Surface energy and mean nearest-neighbour distance of films with (10-11) faces

The table collects MACE-MPA-0+D3(BJ) results from MACE 0.3.16 for the surface energy and mean nearest-neighbour distance of 10 films with (10-11) faces.

```
crystal          crystal structure    film  surface energy (J/m²)  mean nearest-neighbour distance (Å)
Na3Sb(10-11)              P6_3/mmc   8.3 Å                  0.546                                3.123
GeS2(10-11)                 P3_221   8.0 Å                  0.537                                2.201
Lu2O3(10-11)                 P-3m1   8.1 Å                  1.278                                2.182
ZnSnO3(10-11)                  R-3   8.8 Å                  1.894                                2.004
Sc2O3(10-11)                  R-3c   8.9 Å                  2.077                                1.999
Sc6TeO12(10-11)                R-3  11.8 Å                  1.633                                1.976
GaInO3(10-11)                  R-3   8.6 Å                  1.841                                1.939
CdTiO3(10-11)                  R-3   4.3 Å                  1.198                                1.896
Ga2O3(10-11)                  R-3c   4.2 Å                  1.558                                1.814
GaSiO3(10-11)                P-31m  10.1 Å                  1.220                                1.775
```

With 3.123 Å, Na3Sb(10-11) tops the table in mean nearest-neighbour distance, and GaSiO3(10-11) comes last with 1.775 Å. Knowing the surface energy of a crystal here says little about its mean nearest-neighbour distance. The mean nearest-neighbour distance separates Na3Sb(10-11) (3.123 Å) clearly from GeS2(10-11) (2.201 Å), even though their values of surface energy are nearly equal at 0.546 J/m² and 0.537 J/m².